Crystals of space group Pc that contain nitrogen: lattice parameter a, band gap and effective hole mass

Using VASP 6.6.1 at the r2SCAN level, we obtained the lattice parameter a, band gap and effective hole mass of 6 crystals of space group Pc that contain nitrogen, as listed below. The mean atomic mass is not a calculated quantity but follows directly from the chemical formula.

| crystal | a (Å) | band gap (eV) | hole mass (mₑ) | mean atomic mass (u) |
|---|---|---|---|---|
| Mg2SiGeN4 | 5.078 | 4.065 | 1.665 | 25.7 |
| Zn2SiSnN4 | 5.259 | 1.990 | 0.915 | 41.7 |
| ZnCd2WN4 | 5.613 | 1.799 | 1.287 | 66.3 |
| AlIn3N4 | 5.553 | 0.820 | 0.368 | 53.4 |
| TaNbN2 | 4.108 | 0.630 | 0.193 | 75.5 |
| GaIn3N4 | 5.595 | 0.395 | 0.155 | 58.8 |

At 5.613 Å, the lattice parameter a of ZnCd2WN4 is the largest in the table. That of TaNbN2, 4.108 Å, is the smallest. The band gap and the lattice parameter a do not appear to be related in any systematic way here.